Listed below are 9 crystals of space group P6_3mc together with their effective hole mass, density and volume per atom, each obtained from an r2SCAN calculation in VASP 6.6.1.

| crystal | hole mass (mₑ) | density (g/cm³) | volume per atom (Å³) |
|---|---|---|---|
| CdPbSe2 | 1.27 | 6.489 | 30.55 |
| AlGa2N3 | 0.61 | 5.202 | 11.09 |
| Mg3TeSe2 | 0.57 | 3.475 | 28.55 |
| CaAlPO | 0.43 | 2.699 | 17.54 |
| CaAlAsO | 0.35 | 3.524 | 18.61 |
| CaAlSbO | 0.30 | 3.921 | 21.69 |
| Zn3TeSe2 | 0.29 | 5.405 | 24.66 |
| KGeSb | 0.29 | 4.020 | 32.15 |
| CaAlBiO | 0.21 | 5.370 | 22.58 |

No clear relationship between the volume per atom and the effective hole mass emerges from this table. Of the crystals listed, CdPbSe2 has the largest effective hole mass, at 1.27 mₑ, and CaAlBiO the smallest effective hole mass, at 0.21 mₑ.